### Calculated lattice parameter a, minimum direct gap and density of crystals of space group P3m1

For 10 crystals of space group P3m1, the lattice parameter a, minimum direct gap and density were calculated with PBE+D4 using VASP, and the results are gathered in the following table. Whereas the other quantities were calculated, the mean atomic mass is obtained directly from the formula of each crystal.

| crystal | a (Å) | minimum direct gap (eV) | density (g/cm³) | mean atomic mass (u) |
|---|---|---|---|---|
| AlIn2Sb3 | 4.5296 | 0.149 | 5.2 | 104 |
| Zn3CdTe4 | 4.3614 | 0.918 | 5.7 | 102 |
| ZnCdSe2 | 4.1468 | 0.702 | 5.4 | 84 |
| AlGa2As3 | 4.0084 | 0.790 | 4.8 | 65 |
| CdZnS2 | 3.9533 | 1.396 | 4.5 | 60 |
| AlIn2P3 | 4.0568 | 1.240 | 4.1 | 58 |
| LiAgBrCl | 4.1884 | 2.118 | 3.6 | 58 |
| Al2AsP | 3.9302 | 2.194 | 3.1 | 40 |
| AlGa2N3 | 3.1519 | 2.338 | 5.2 | 35 |
| AlBN2 | 2.8546 | 4.997 | 3.3 | 16 |

Looking across the table, the mean atomic mass is mostly higher where the density is higher, even if this does not hold for every pair of crystals. The comparison between AlGa2N3 and CdZnS2 does not fit this picture. The density of AlGa2N3 is 5.2 g/cm³, higher than the 4.5 g/cm³ of CdZnS2, but the mean atomic mass of AlGa2N3 is lower, at 35 u compared with 60 u. The lower density of CdZnS2 compared with AlGa2N3, despite its heavier atoms, follows from the volume per atom, which is 22.24 Å³ for CdZnS2 and only 11.07 Å³ for AlGa2N3. For the 3 crystals that contain cadmium, the density averages 5.2 g/cm³, whereas for the remaining crystals it averages 4.2 g/cm³. Within this set, Zn3CdTe4 has the highest density, at 5.7 g/cm³, whereas Al2AsP has the lowest density, at 3.1 g/cm³.